# The band gaps of crystals of space group R3 that contain oxygen as calculated

Using VASP with G0W0@PBE, the band gaps were calculated for 8 crystals of space group R3 that contain oxygen, and the table below presents them side by side. It should be kept in mind that the geometries come from a prior relaxation with r2SCAN. The column for mean atomic mass stands apart from the rest, because it is determined by the formula rather than obtained from the calculations.

| crystal | band gap (eV) | mean atomic mass (u) |
|---|---|---|
| ZnCdSn2O6 | 2.59 | 51 |
| GaIn3O6 | 2.58 | 51 |
| Zn2GeSnO6 | 3.15 | 42 |
| ZnCdSi2O6 | 4.94 | 33 |
| MgCdGeSnO6 | 3.20 | 42 |
| Sc2GaInO6 | 4.73 | 37 |
| ZnCdGe2O6 | 3.59 | 42 |
| Al3InO6 | 5.88 | 29 |

As a tendency, the crystals whose band gap is larger show a lower mean atomic mass, even if a few do not fit. Among the crystals in the table, 3 contain tin. Their mean band gap is 2.98 eV, whereas the mean for the others is 4.34 eV.